**Formation energy, Poisson's ratio and minimum optical phonon frequency of crystals of space group P4/mmm**

We calculated the formation energy, Poisson's ratio and minimum optical phonon frequency of 13 crystals of space group P4/mmm with SevenNet-0, using SevenNet, and the results are collected in the table.

```
crystal,formation energy (eV/atom),Poisson's ratio,min. optical phonon at Γ (cm⁻¹)
KLaZr2O6,-3.1679,0.290,-82.75
Ba2TiTaO6,-3.0568,0.268,88.55
SrCaTa2O6,-2.8364,0.352,-81.80
BaHfSO2,-2.7633,0.282,-77.11
Ba2ZrSnO6,-2.7616,0.255,77.11
Ca2TaSnO6,-2.4527,0.311,-213.33
ZrTiCN,-1.2562,0.274,165.22
Al2CoRu,-0.6752,0.369,116.97
TaCo2Rh,-0.3165,0.388,61.13
TaMoC2,-0.2571,0.397,35.57
InAg2Au,-0.1065,0.448,61.38
TaNbCo2,-0.0855,0.447,11.40
Mg6ZnSn,-0.0711,0.407,55.60
```

As a rule, though not a strict one, the crystals with a higher Poisson's ratio are also those with a higher formation energy. The tendency does not always hold. For KLaZr2O6 the Poisson's ratio is 0.290, for Ba2ZrSnO6 it is 0.255. The formation energy of KLaZr2O6 is -3.1679 eV/atom, which is lower than the -2.7616 eV/atom of Ba2ZrSnO6. We see the same kind of departure with SrCaTa2O6 and ZrTiCN. Here the Poisson's ratio is higher for SrCaTa2O6 (0.352) than for ZrTiCN (0.274), and still the formation energy of SrCaTa2O6 is lower, at -2.8364 eV/atom as opposed to -1.2562 eV/atom for ZrTiCN.

Any negative frequency listed below represents an imaginary one. So wherever such a value appears, the structure is not stable in the form considered.